## Calculated band gap and mean nearest-neighbour distance, crystals that contain sodium

The following table holds band gap and mean nearest-neighbour distance of 16 crystals that contain sodium, as computed with PBE in VASP.

\begin{tabular}{lrr}
\hline
crystal & band gap (eV) & mean nearest-neighbour distance (Å) \\
\hline
NaAg (Fd-3m) & 0.00 & 3.05 \\
Na2Au2TeSe (Amm2) & 0.00 & 2.79 \\
NaSc2AgTe2Se2 (P4/mmm) & 0.00 & 2.87 \\
Na3In (Fm-3m) & 0.00 & 3.39 \\
Na4BrN (P-6m2) & 0.00 & 2.65 \\
CsNaCd8Sb6 (Pmmm) & 0.00 & 3.06 \\
Ba6NaSc (P-6m2) & 0.00 & 4.14 \\
NaNbS2 (P6\_3/mmc) & 0.60 & 2.59 \\
Na2CuBr2Cl (P3m1) & 1.37 & 2.78 \\
NaLi6BiO6 (R-3m) & 1.40 & 2.03 \\
K3NaTa2Nb2O12 (P-4m2) & 1.82 & 2.13 \\
NaLiTa2O6 (Amm2) & 2.58 & 1.99 \\
NaSbO3 (R-3) & 2.64 & 2.08 \\
Na3SbO3 (I-43m) & 3.10 & 2.17 \\
Na3LiTa2Nb2O12 (Cm) & 3.64 & 1.95 \\
RbNaF2 (R-3m) & 5.57 & 2.55 \\
\hline
\end{tabular}

The band gap and the mean nearest-neighbour distance tend to move in opposite directions: a larger band gap usually comes with a smaller mean nearest-neighbour distance. RbNaF2 and NaLi6BiO6 do not fit the tendency. With the larger band gap (5.57 eV against 1.40 eV), RbNaF2 still has the larger mean nearest-neighbour distance (2.55 Å against 2.03 Å). Likewise, the comparison of Na3SbO3 with NaLiTa2O6 runs against the tendency. Na3SbO3 has the larger band gap, 3.10 eV compared with 2.58 eV, but its mean nearest-neighbour distance of 2.17 Å is larger than the 1.99 Å we compute for NaLiTa2O6. For the mean nearest-neighbour distance, Ba6NaSc leads the table with 4.14 Å, and Na3LiTa2Nb2O12 comes last with 1.95 Å. With PBE, calculated band gaps usually fall below measured values.